## Values of density of states near the Fermi level and work function for films with (010) faces

The table below holds the density of states near the Fermi level and work function of 11 films with (010) faces. All values were calculated with PW91 in VASP 6.6.1. The crystal structures had been relaxed beforehand with PBEsol.

```json
[
  {"crystal": "CoPtSi2(010)", "crystal structure": "Pmc2_1", "film": "11.8 Å", "DOS within 0.2 eV of the Fermi level (states/eV per atom)": 0.310, "work function (eV)": 4.750},
  {"crystal": "PdPtGe2(010)", "crystal structure": "Pmn2_1", "film": "11.4 Å", "DOS within 0.2 eV of the Fermi level (states/eV per atom)": 0.318, "work function (eV)": 4.646},
  {"crystal": "Pd3P(010)", "crystal structure": "Pnma", "film": "11.1 Å", "DOS within 0.2 eV of the Fermi level (states/eV per atom)": 0.339, "work function (eV)": 4.502},
  {"crystal": "ZnAl2Ga2Pt(010)", "crystal structure": "R3m", "film": "8.4 Å", "DOS within 0.2 eV of the Fermi level (states/eV per atom)": 0.474, "work function (eV)": 4.435},
  {"crystal": "WMoSi3Ge(010)", "crystal structure": "Amm2", "film": "4.6 Å", "DOS within 0.2 eV of the Fermi level (states/eV per atom)": 0.664, "work function (eV)": 4.453},
  {"crystal": "MnCoP(010)", "crystal structure": "Pnma", "film": "6.8 Å", "DOS within 0.2 eV of the Fermi level (states/eV per atom)": 0.684, "work function (eV)": 4.594},
  {"crystal": "TiNbGe2(010)", "crystal structure": "Cmmm", "film": "7.0 Å", "DOS within 0.2 eV of the Fermi level (states/eV per atom)": 0.772, "work function (eV)": 3.989},
  {"crystal": "FeNiB(010)", "crystal structure": "Ima2", "film": "10.0 Å", "DOS within 0.2 eV of the Fermi level (states/eV per atom)": 0.831, "work function (eV)": 4.027},
  {"crystal": "TiSi(010)", "crystal structure": "Cmmm", "film": "8.3 Å", "DOS within 0.2 eV of the Fermi level (states/eV per atom)": 0.846, "work function (eV)": 3.613},
  {"crystal": "TiTa3Nb2(010)", "crystal structure": "–", "film": "14 Å, Ti at the surface", "DOS within 0.2 eV of the Fermi level (states/eV per atom)": 1.520, "work function (eV)": 4.555},
  {"crystal": "Pd3Ir(010)", "crystal structure": "P2_1/m", "film": "5.8 Å", "DOS within 0.2 eV of the Fermi level (states/eV per atom)": 1.865, "work function (eV)": 5.201}
]
```

In the table, the highest density of states near the Fermi level belongs to Pd3Ir(010) (1.865 states/eV per atom) and the lowest density of states near the Fermi level to CoPtSi2(010) (0.310 states/eV per atom). In this table, the density of states near the Fermi level and the work function show no clear connection. Averaged over the 3 crystals that contain platinum, the density of states near the Fermi level is 0.367 states/eV per atom, against 0.940 states/eV per atom for the rest.